Below are PBEsol values of minimum direct gap, Debye temperature and isotopically pure lattice thermal conductivity at 300 K for 8 crystals that contain chlorine, all calculated with GPAW.

| crystal | structure | minimum direct gap (eV) | elastic Debye temperature (K) | lattice thermal conductivity at 300 K, single isotopes (W/(m K)) |
|---|---|---|---|---|
| CaClF | P4/nmm | 5.5 | 400.80 | 3.37 |
| BaCl2 | fluorite | 5.5 | 199.65 | 3.29 |
| Na2BrCl | P4/mmm | 4.5 | 253.61 | 2.15 |
| Cs2PtCl6 | Fm-3m | 1.9 | 137.07 | 0.51 |
| Ca3AsCl3 | Pm-3m | 1.7 | 350.53 | 3.73 |
| Ca3PCl3 | Pm-3m | 1.7 | 388.87 | 4.05 |
| Ca2PCl | R-3m | 1.6 | 351.77 | 2.41 |
| Sr2PCl | R-3m | 1.5 | 264.94 | 2.11 |

CaClF has the highest Debye temperature (400.80 K) and Cs2PtCl6 the lowest Debye temperature (137.07 K). Crystals with a higher Debye temperature tend to have a higher isotopically pure lattice thermal conductivity at 300 K as well.

Exceptions exist. One is Sr2PCl, whose Debye temperature of 264.94 K is higher than the 199.65 K of BaCl2, while its isotopically pure lattice thermal conductivity at 300 K of 2.11 W/(m K) is lower than the 3.29 W/(m K) of BaCl2. A mean Debye temperature of 372.99 K holds for the 4 crystals that contain calcium, compared with 213.82 K for the remaining ones.